Fermi velocities of crystals that contain iridium

For 12 crystals that contain iridium we have calculated the Fermi velocities with PW91, and the runs were done in FLEUR. The results are tabulated below. These runs used structures relaxed previously with PBEsol. The mean atomic mass given in the table is simply taken from the formula of each crystal.

| crystal | mean Fermi velocity (×10⁵ m/s) | mean atomic mass (u) |
|---|---|---|
| Ir2P (antifluorite) | 10.1 | 138.5 |
| IrRu (P4/mmm) | 7.0 | 146.6 |
| IrRu3 (Cu3Au type) | 6.7 | 123.9 |
| AlIr (CsCl type) | 4.6 | 109.6 |
| PdIr (R-3m) | 4.1 | 149.3 |
| AlRh2Ir (P4/mmm) | 3.7 | 106.3 |
| PtIr3 (Imm2) | 3.5 | 192.9 |
| Co3Ir (Cu3Au type) | 2.9 | 92.3 |
| AlCuIr2 (P3m1) | 2.9 | 118.7 |
| AlIrMo2 (P4/mmm) | 2.8 | 102.8 |
| AlCo2Ir (P4/mmm) | 2.6 | 84.3 |
| AlCo2Ir (Immm) | 2.4 | 84.3 |

The Fermi velocity is highest for Ir2P (10.1 ×10⁵ m/s) and lowest for AlCo2Ir (Immm) (2.4 ×10⁵ m/s). Taken across the table, the crystals with the higher mean atomic mass mostly show the higher Fermi velocity too. PtIr3 goes against this: its mean atomic mass is higher than that of IrRu3 (192.9 u against 123.9 u), yet its Fermi velocity is lower (3.5 ×10⁵ m/s against 6.7 ×10⁵ m/s).